Calculated volume per atom and formation energy of crystals that contain niobium

This data set lists the volume per atom and formation energy of 14 crystals that contain niobium, all calculated with PET-OMAD-S in UPET.

| crystal | structure | volume per atom (Å³) | formation energy (eV/atom) |
|---|---|---|---|
| Ti3Nb2N5 | I4/mmm | 9.8 | -1.6509 |
| TaNb5N6 | P-62m | 10.4 | -1.3322 |
| NbWCN | R3m | 10.6 | -0.4829 |
| Ta3NbC2N2 | I4/mmm | 10.7 | -0.9018 |
| HfNb2N3 | P-3m1 | 10.8 | -1.4294 |
| HfNbC2 | R-3m | 11.6 | -0.8630 |
| Nb4C3 | R-3m | 12.3 | -0.5942 |
| NbWSiC | R3m | 13.3 | -0.2405 |
| Nb4CN | P2_1/m | 13.6 | -0.7522 |
| NbInC2 | P6_3mc | 15.1 | 0.5501 |
| Nb2SnC | P6_3/mmc | 15.5 | -0.5283 |
| ScTi6Nb | P-6m2 | 17.5 | 0.0661 |
| TaNb3 | Fm-3m | 17.6 | 0.0042 |
| Nb3Bi | Pm-3n | 18.7 | -0.0324 |

The volume per atom ranges from 9.8 Å³ for Ti3Nb2N5 up to 18.7 Å³ for Nb3Bi. Across the table, crystals with a larger volume per atom tend to have a higher formation energy as well, although the trend is not strict. An example that runs the other way is HfNbC2, whose volume per atom of 11.6 Å³ is larger than the 10.6 Å³ of NbWCN, while its formation energy, -0.8630 eV/atom, is lower than the -0.4829 eV/atom found for NbWCN. Splitting the table into the 6 crystals that contain nitrogen and all others gives mean volumes per atom of 11.0 Å³ and 15.2 Å³, respectively. With volumes per atom of 10.6 Å³ and 10.8 Å³, NbWCN and HfNb2N3 are almost alike in this respect, yet their formation energies differ clearly, at -0.4829 eV/atom and -1.4294 eV/atom.